**Calculated values of Young's modulus and volume per atom for crystals of space group Imm2 that contain nitrogen**

The table below lists the Young's modulus and volume per atom of 9 crystals of space group Imm2 that contain nitrogen, as they were calculated with PET-MAD-S 1.6 in UPET.

```
crystal      Young's modulus (GPa)  volume per atom (Å³)
VMoN2                       449.32                 9.327
ScAlGaN3                    361.45                 9.677
ZrHfNbN3                    259.40                11.559
ZrHf3NbC3N2                 389.51                12.045
Zr3HfNbC3N2                 385.86                12.283
Zr3Hf2SiCN3                 311.75                13.589
CaGe6N8                     146.32                13.703
In2BAsN2                    122.38                14.808
In5AsN4                     115.84                17.525
```

The Young's modulus ranged from 115.84 GPa for In5AsN4 to 449.32 GPa for VMoN2. The volume per atom and the Young's modulus largely ran against each other: a larger volume per atom usually came with a lower Young's modulus.

This did not hold for ZrHf3NbC3N2 and ScAlGaN3. The volume per atom of ZrHf3NbC3N2 was larger (12.045 Å³ against 9.677 Å³), while its Young's modulus was higher (389.51 GPa against 361.45 GPa). A further exception was Zr3HfNbC3N2. Its volume per atom (12.283 Å³) was larger than that of ZrHfNbN3 (11.559 Å³), yet its Young's modulus (385.86 GPa) was higher than the 259.40 GPa found for ZrHfNbN3. Crystals that contain carbon, of which there were 3, had a mean Young's modulus of 362.37 GPa, compared with 242.45 GPa for all others. The volume per atom of Zr3Hf2SiCN3, 13.589 Å³, lay close to that of CaGe6N8, 13.703 Å³. Their Young's modulus, on the other hand, was clearly different: 311.75 GPa against 146.32 GPa.